Formation energy and volume per atom of crystals that contain beryllium

Below are 15 crystals that contain beryllium. For each, the formation energy and volume per atom are given. The values come from PBE+D3(BJ) calculations in VASP 6.6.1.

| crystal | structure | formation energy (eV/atom) | volume per atom (Å³) |
|---|---|---|---|
| BeO | rock salt | −2.346 | 5.904 |
| BeO | zinc blende | −2.786 | 6.849 |
| BeO | wurtzite | −2.792 | 6.859 |
| BeO | P4_2/mnm | −2.772 | 7.127 |
| MgBe3O4 | I-42m | −2.682 | 7.944 |
| Be3CdO4 | I-42m | −2.134 | 8.789 |
| Be3HgO4 | I-42m | −1.891 | 9.043 |
| BeCdH2F2 | Cmmm | −1.154 | 11.985 |
| Li2Be2TeC | P4mm | −0.101 | 12.223 |
| BeSbSe3 | R-3 | −0.073 | 22.119 |
| ZnBe2CdTe2Se2 | Cm | −0.442 | 23.378 |
| BeBrCl | Ima2 | −1.326 | 24.432 |
| Be2BiI | P3m1 | 0.278 | 25.172 |
| Be2IBr3 | Cm | −1.077 | 28.452 |
| Be4I5Br3 | P1 | −0.933 | 31.129 |

The formation energy ranges from −2.792 eV/atom for BeO (wurtzite) to 0.278 eV/atom for Be2BiI. In most cases a larger volume per atom goes with a higher formation energy. This is a tendency, not a law. Not every pair fits. For Be2IBr3 the volume per atom is 28.452 Å³ and the formation energy is −1.077 eV/atom. For BeSbSe3 they are 22.119 Å³ and −0.073 eV/atom. The formation energy of Be2IBr3 is lower, although its volume per atom is larger. Split the table. The 7 crystals that contain oxygen average −2.486 eV/atom in formation energy. The others average −0.604 eV/atom. A calculated result says nothing about synthesis. Some of these crystals are known only on paper.